Lead-doped crystals that contain nitrogen: substitution energy, change in volume per atom, maximum gap near the Fermi level and distance to the site's neighbours

Using VASP, the substitution energy, change in volume per atom, maximum gap near the Fermi level and distance to the site's neighbours were calculated at the PBEsol level for 11 lead-doped crystals that contain nitrogen, and the values are summarised in the following table.

| crystal | crystal structure | defect | substitution energy (eV) | change in volume (%) | max. gap near the Fermi level (eV) | mean distance to neighbours (Å) |
|---|---|---|---|---|---|---|
| NbZn2BiN4 | Pm | Pb-doped, −0.75% biaxial strain in the (010) plane, cell of 32 atoms | 0.5 | -0.29 | 0.53 | 2.415 |
| ScInN2 | Pmm2 | Pb-doped, cell of 24 atoms | 2.3 | 2.46 | 0.36 | 2.404 |
| Sc3InN4 | I4/mmm | Pb-doped, cell of 32 atoms | 2.3 | 1.48 | 0.26 | 2.349 |
| YSc2N3 | Pmmm | Pb-doped, cell of 24 atoms | 6.1 | -0.32 | 0.34 | 2.341 |
| Sc2InN3 | Amm2 | Pb-doped, cell of 24 atoms | 2.3 | 2.24 | 0.35 | 2.310 |
| Sc5GaN6 | C2/m | Pb-doped, cell of 36 atoms | 7.2 | 1.41 | 0.63 | 2.305 |
| YScGaN3 | P3m1 | Pb-doped, cell of 24 atoms | 3.1 | 3.33 | 0.76 | 2.296 |
| Sc2AlN3 | Immm | Pb-doped, cell of 30 atoms | 7.6 | 1.70 | 0.83 | 2.270 |
| Ga3AlN4 | Pm | Pb-doped, cell of 32 atoms | 6.0 | 4.12 | 1.32 | 2.259 |
| Al2GaN3 | Cm | Pb-doped, cell of 36 atoms | 6.4 | 3.76 | 1.73 | 2.242 |
| Al2Ga3InN6 | Pm | Pb-doped, cell of 24 atoms | 5.7 | 5.46 | 0.74 | 2.217 |

Values of the change in volume per atom range from -0.32 % for Pb-doped YSc2N3 to 5.46 % for Pb-doped Al2Ga3InN6. The distance to the site's neighbours broadly decreases as the change in volume per atom increases across the table. The comparison of Pb-doped ScInN2 with Pb-doped Sc5GaN6 runs counter to this trend. Although Pb-doped ScInN2 has the larger change in volume per atom of the two (2.46 % against 1.41 %), its distance to the site's neighbours is larger (2.404 Å against 2.305 Å).